### Calculated density of states near the Fermi level and volume per atom for crystals of three elements

For 13 crystals of three elements, we calculated the density of states near the Fermi level and volume per atom with PBEsol, running ABINIT 10.8.3. Here is what came out. The mean atomic mass in the table follows from the formula alone, so no calculation was needed for it.

```json
[
  {"crystal": "NbRuSi", "structure": "half-Heusler", "DOS within 0.2 eV of the Fermi level (states/eV per atom)": 1.2, "mean atomic mass (u)": 74.02, "volume per atom (Å³)": 16.74},
  {"crystal": "Mn3GaC", "structure": "Pm-3m", "DOS within 0.2 eV of the Fermi level (states/eV per atom)": 0.7, "mean atomic mass (u)": 49.31, "volume per atom (Å³)": 10.69},
  {"crystal": "Ta2CN", "structure": "P3m1", "DOS within 0.2 eV of the Fermi level (states/eV per atom)": 0.6, "mean atomic mass (u)": 96.98, "volume per atom (Å³)": 13.26},
  {"crystal": "NaFeAs", "structure": "P4/nmm", "DOS within 0.2 eV of the Fermi level (states/eV per atom)": 0.5, "mean atomic mass (u)": 51.25, "volume per atom (Å³)": 17.10},
  {"crystal": "CsNbSe3", "structure": "cubic perovskite", "DOS within 0.2 eV of the Fermi level (states/eV per atom)": 0.5, "mean atomic mass (u)": 92.55, "volume per atom (Å³)": 26.51},
  {"crystal": "Ga4Sb3N", "structure": "P-43m", "DOS within 0.2 eV of the Fermi level (states/eV per atom)": 0.4, "mean atomic mass (u)": 82.27, "volume per atom (Å³)": 23.29},
  {"crystal": "AlSbP2", "structure": "P-4m2", "DOS within 0.2 eV of the Fermi level (states/eV per atom)": 0.4, "mean atomic mass (u)": 52.67, "volume per atom (Å³)": 24.44},
  {"crystal": "TaSi3C4", "structure": "P3m1", "DOS within 0.2 eV of the Fermi level (states/eV per atom)": 0.4, "mean atomic mass (u)": 39.16, "volume per atom (Å³)": 11.29},
  {"crystal": "Al2NiCu", "structure": "Heusler", "DOS within 0.2 eV of the Fermi level (states/eV per atom)": 0.2, "mean atomic mass (u)": 44.05, "volume per atom (Å³)": 12.22},
  {"crystal": "CaAl2Pb2", "structure": "P-3m1", "DOS within 0.2 eV of the Fermi level (states/eV per atom)": 0.2, "mean atomic mass (u)": 101.69, "volume per atom (Å³)": 26.82},
  {"crystal": "Hf2TiC3", "structure": "Immm", "DOS within 0.2 eV of the Fermi level (states/eV per atom)": 0.1, "mean atomic mass (u)": 73.48, "volume per atom (Å³)": 11.52},
  {"crystal": "Ga3Bi2As", "structure": "Imm2", "DOS within 0.2 eV of the Fermi level (states/eV per atom)": 0.1, "mean atomic mass (u)": 117.01, "volume per atom (Å³)": 28.46},
  {"crystal": "YSc2N3", "structure": "I4/mmm", "DOS within 0.2 eV of the Fermi level (states/eV per atom)": 0.0, "mean atomic mass (u)": 36.81, "volume per atom (Å³)": 12.30}
]
```

Where the volume per atom is larger, the mean atomic mass is usually higher too. AlSbP2 and Ta2CN go against this. The volume per atom of AlSbP2 is larger (24.44 Å³ versus 13.26 Å³), but its mean atomic mass, 52.67 u, is lower than the 96.98 u of Ta2CN. The volume per atom ranges from 10.69 Å³ for Mn3GaC up to 28.46 Å³ for Ga3Bi2As. The 4 crystals that contain carbon have a mean volume per atom of 11.69 Å³, compared with 20.88 Å³ for the rest.